Calculated band gap and electron affinity for films that contain oxygen

The table lists the band gap and electron affinity of 9 films that contain oxygen. I calculated all values with r2SCAN+D3(BJ) in VASP. The geometries come from a prior relaxation carried out with r2SCAN.

| crystal | crystal structure | film | band gap (eV) | electron affinity (eV) |
|---|---|---|---|---|
| Cu2SiO4(101) | I-42m | 3.9 Å | 0.310 | 6.673 |
| GeO2(001) | P4_12_12 | 5.4 Å | 2.762 | 5.613 |
| In2O3(100) | C2/m | 5.8 Å | 1.244 | 5.250 |
| CdO(001) | rock salt | 11.8 Å | 0.196 | 4.788 |
| SiO2(0001) | P3_221 | 7.3 Å | 4.323 | 4.447 |
| LuInO3(0001) | R-3 | 9.8 Å | 2.592 | 1.304 |
| CaSO4(001) | Cmcm | 10.5 Å | 6.335 | 1.124 |
| NaHO(010) | P2_1/m | 15.2 Å | 3.066 | 1.083 |
| Li2SiO3(110) | Cmc2_1 | 14.0 Å | 4.998 | 1.035 |

The electron affinity is largest for Cu2SiO4(101) (6.673 eV) and smallest for Li2SiO3(110) (1.035 eV). Crystals with a larger band gap mostly have a smaller electron affinity. GeO2(001) does not follow this: its band gap is larger than that of CdO(001) (2.762 eV against 0.196 eV), yet its electron affinity is larger (5.613 eV against 4.788 eV).